Here we have 15 films with (10-11) faces. For each one the table gives the mean nearest-neighbour distance and surface energy. These are calculated values, from SevenNet-0 runs in SevenNet.

| crystal | crystal structure | film | mean nearest-neighbour distance (Å) | surface energy (J/m²) |
|---|---|---|---|---|
| AlCu4(10-11) | R-3m | 9.0 Å | 2.478 | 1.21 |
| LaAl2Pb2(10-11) | P-3m1 | 10.9 Å | 3.001 | 0.55 |
| CaSi2(10-11) | R-3m | 19.4 Å | 2.630 | 0.71 |
| Hf2CN4(10-11) | P-3m1 | 8.5 Å | 1.714 | 0.82 |
| IrTe2(10-11) | CdI2 type | 8.6 Å | 2.632 | 0.35 |
| CaZn2Sb2(10-11) | P-3m1 | 13.8 Å | 2.780 | 0.28 |
| VB2(10-11) | P6/mmm | 7.8 Å | 1.887 | 1.94 |
| Gd2SeO2(10-11) | P-3m1 | 12.0 Å | 2.376 | 1.15 |
| La2O3(10-11) | P-3m1 | 8.9 Å | 2.305 | 0.82 |
| Al3Cu2(10-11) | R-3m | 7.3 Å | 2.500 | 0.98 |
| BaCd2P2(10-11) | P-3m1 | 10.3 Å | 2.757 | 0.32 |
| TiB2(10-11) | P6/mmm | 6.1 Å | 1.915 | 2.62 |
| TiO2(10-11) | P6_222 | 3.9 Å | 1.881 | 0.55 |
| ZrB2(10-11) | P6/mmm | 8.6 Å | 2.004 | 2.25 |
| Bi(10-11) | R-3m | 18.6 Å | 3.100 | 0.19 |

Now compare surface energy and mean nearest-neighbour distance. Crystals with a higher surface energy mostly have a smaller mean nearest-neighbour distance. This is a tendency, not a strict rule. Here is a case that breaks the rule. AlCu4(10-11) has a surface energy of 1.21 J/m², TiO2(10-11) one of 0.55 J/m². So the surface energy is higher for AlCu4(10-11). Its mean nearest-neighbour distance is 2.478 Å, though, and that is larger than 1.881 Å for TiO2(10-11). Look also at ZrB2(10-11) and Hf2CN4(10-11). Here ZrB2(10-11) has the higher surface energy of the two, with 2.25 J/m² against 0.82 J/m². Still, its mean nearest-neighbour distance of 2.004 Å is larger than the 1.714 Å found for Hf2CN4(10-11). Which crystal has the highest surface energy? It is TiB2(10-11), at 2.62 J/m². The lowest belongs to Bi(10-11), at 0.19 J/m². In this table, 3 crystals contain boron. Their mean surface energy is 2.27 J/m². The remaining crystals average 0.66 J/m².